### Mean nearest-neighbour distance, lattice parameter b and lattice parameter c in crystals of space group Pmn2_1 that contain silicon

Unnamed-code calculations with HSE06 provided the mean nearest-neighbour distance, lattice parameter b and lattice parameter c of the 8 crystals of space group Pmn2_1 that contain silicon in the table. Values of the mean atomic mass were not calculated but follow from the composition stated in the formula.

| crystal | mean nearest-neighbour distance (Å) | mean atomic mass (u) | b (Å) | c (Å) |
|---|---|---|---|---|
| PdPtSi2 | 2.4202 | 89.42 | 5.5956 | 6.00 |
| NiPtSi2 | 2.3392 | 77.49 | 5.3747 | 5.76 |
| TiNiSi2 | 2.3908 | 40.68 | 5.4940 | 4.94 |
| MgCu2SiS4 | 2.2194 | 38.47 | 6.4699 | 6.20 |
| CdCu2SiS4 | 2.2345 | 49.48 | 6.5083 | 6.27 |
| HfNiSi2 | 2.4342 | 73.34 | 5.6716 | 5.15 |
| ZnCu2SiS4 | 2.2053 | 43.60 | 6.4816 | 6.15 |
| MnCu2SiS4 | 2.2185 | 42.29 | 6.4554 | 6.20 |

The lattice parameter c and the lattice parameter b tend to increase together across the table. MnCu2SiS4 departs from this tendency: its lattice parameter c is larger than that of ZnCu2SiS4 (6.20 Å against 6.15 Å), yet its lattice parameter b is smaller (6.4554 Å against 6.4816 Å).